Crystals of space group P2_1/m that contain selenium: volume per atom and lattice parameter b

For 17 crystals of space group P2_1/m that contain selenium, the volume per atom and lattice parameter b were calculated with PBE+D3(BJ), using GPAW, and are given in the following table. Unlike the other columns, the mean atomic mass is obtained from the formula and not from calculation.

```
crystal    volume per atom (Å³)  b (Å)  mean atomic mass (u)
BiSbTe2Se                  30.6  4.237                132.98
SbAsTe2Se                  27.5  4.056                106.17
In2SeS                     24.4  4.045                 85.17
SnSeS                      24.0  3.753                 76.58
Ga2SeS                     22.3  3.740                 62.62
ZrHfSe4                    24.3  3.734                 97.60
ZrSe3                      23.0  3.721                 82.03
Al2SeS                     23.0  3.671                 41.25
MoSnSe4                    22.5  3.577                 88.42
GeSeS                      20.8  3.505                 61.22
NbMoSe4                    20.6  3.340                 84.12
W2TeSe3                    21.0  3.330                122.03
MoTeSe                     22.2  3.279                100.84
VMoSe4                     19.8  3.272                 77.13
ReMoSe4                    20.0  3.259                 99.67
W2Se3S                     19.2  3.246                106.11
Mo2Se3S                    19.1  3.243                 76.81
```

With respect to the volume per atom, the extremes are BiSbTe2Se at 30.6 Å³ and Mo2Se3S at 19.1 Å³. The lattice parameter b and the volume per atom tend to rise together across the table. A counterexample is provided by Ga2SeS and Al2SeS. The lattice parameter b is 3.740 Å for Ga2SeS and 3.671 Å for Al2SeS, so that of Ga2SeS is larger. The volume per atom is 22.3 Å³ for Ga2SeS and 23.0 Å³ for Al2SeS, so that of Ga2SeS is smaller. A further exception is GeSeS, whose lattice parameter b of 3.505 Å is larger than the 3.279 Å of MoTeSe, while its volume per atom of 20.8 Å³ is smaller than that of MoTeSe (22.2 Å³). For Al2SeS 23.0 Å³, Ga2SeS 22.3 Å³, In2SeS 24.4 Å³, in which one element moves down its group, the volume per atom shows no uniform trend.